Calculated volume per atom and formation energy for crystals of space group Im-3m

We calculated the volume per atom and formation energy of 8 crystals of space group Im-3m with PBE. The runs were done in VASP. The table below collects the results.

| crystal | volume per atom (Å³) | formation energy (eV/atom) |
|---|---|---|
| La3ScAg4 | 26.2 | −0.222 |
| Er4CrGa12 | 18.6 | −0.474 |
| Y4Ga6FeGe6 | 18.9 | −0.481 |
| Mg4Co7As6 | 13.8 | −0.382 |
| Li4Nd6Mn12Pd | 19.7 | 0.273 |
| Er3Ga2Ni6 | 15.7 | −0.572 |
| La4Ga12Ni | 20.8 | −0.552 |
| La6Co13Rh4 | 16.9 | −0.048 |

Li4Nd6Mn12Pd has the highest formation energy in the table, at 0.273 eV/atom. Er3Ga2Ni6 has the lowest, at −0.572 eV/atom. Knowing the volume per atom of a crystal here does not indicate its formation energy in any clear way. The 4 crystals that contain gallium have a mean formation energy of −0.520 eV/atom. The remaining crystals average −0.095 eV/atom.